# Band gap and energy above the bulk in sheets that contain scandium

This entry lists 10 sheets that contain scandium together with their band gap and energy above the bulk, which I obtained from PBE+D3(BJ) calculations in VASP 6.6.1.

```
crystal,form,band gap (eV),energy above the bulk (J/m²)
LuScBr2O2,single layer,3.5,0.3
ScNbTe2Se2,single layer,0.0,0.5
ScNbSe4,single layer,0.0,0.5
ScAsTeSe2,3 layers,0.0,0.9
ScVAs2Br2,2 layers,0.5,0.4
ScNbP2Br2,3 layers,0.8,0.4
ScPd5I2,2 layers,0.0,0.6
ScNbPS2,2 layers,0.0,0.6
Sc3BiTe5Se,single layer,0.6,0.5
ScInTe3,single layer,0.2,0.4
```

Where the energy above the bulk is higher, the band gap tends to be smaller, with some exceptions. An exception I find is Sc3BiTe5Se, whose energy above the bulk (0.5 J/m²) is higher than that of ScInTe3 (0.4 J/m²) while its band gap (0.6 eV) is larger than that of ScInTe3 (0.2 eV). The 3 crystals that contain bromine have a mean band gap of 1.6 eV, the others one of 0.1 eV.